Below are maximum atomic spin moment and density of states near the Fermi level of 11 films that contain palladium. The values come from PBE calculations run in VASP.

```
crystal        crystal structure                     film  max. spin moment of an atom (μB)  DOS within 0.2 eV of the Fermi level (states/eV per atom)
Ni3Pd2(001)                 C2/m                   16.4 Å                               0.9                                                      1.593
Co2Pd(10-10)           CdI2 type                    4.6 Å                               1.9                                                      1.036
MnZnPd4(010)              P2_1/m                    4.1 Å                               4.1                                                      0.446
MnAlNiPd(110)               P4mm                    4.2 Å                               3.9                                                      0.556
NiPd2Pt2(100)                  –   8 Å, Ni at the surface                               0.9                                                      1.742
CoPd(111)                      –   8 Å, Pd at the surface                               1.8                                                      0.920
CuPdRh(0001)                   –  14 Å, Cu at the surface                               0.5                                                      1.527
Ni2Pd(100)                  Immm                    5.3 Å                               0.8                                                      1.905
NiPd(001)                   Pmmn                   16.2 Å                               0.9                                                      1.690
MnFeNiPd(100)               Ama2                    4.3 Å                               3.9                                                      1.045
FePd(11-20)              WC type                    5.4 Å                               3.0                                                      0.806
```

Of all entries, Ni2Pd(100) shows the highest density of states near the Fermi level (1.905 states/eV per atom) and MnZnPd4(010) the lowest (0.446 states/eV per atom). Maximum atomic spin moment and density of states near the Fermi level tend to move in opposite directions: where maximum atomic spin moment is larger, density of states near the Fermi level is usually lower. Compare NiPd2Pt2(100) and CuPdRh(0001): maximum atomic spin moment is 0.9 μB and 0.5 μB, density of states near the Fermi level is 1.742 states/eV per atom and 1.527 states/eV per atom. So NiPd2Pt2(100) has the larger maximum atomic spin moment but the higher density of states near the Fermi level. MnFeNiPd(100) is also an exception: it has the larger maximum atomic spin moment (3.9 μB against 1.8 μB for CoPd(111)), yet its density of states near the Fermi level is higher, at 1.045 states/eV per atom against 0.920 states/eV per atom. Averaged over the 3 crystals that contain manganese, density of states near the Fermi level is 0.682 states/eV per atom. Over the remaining crystals it is 1.402 states/eV per atom.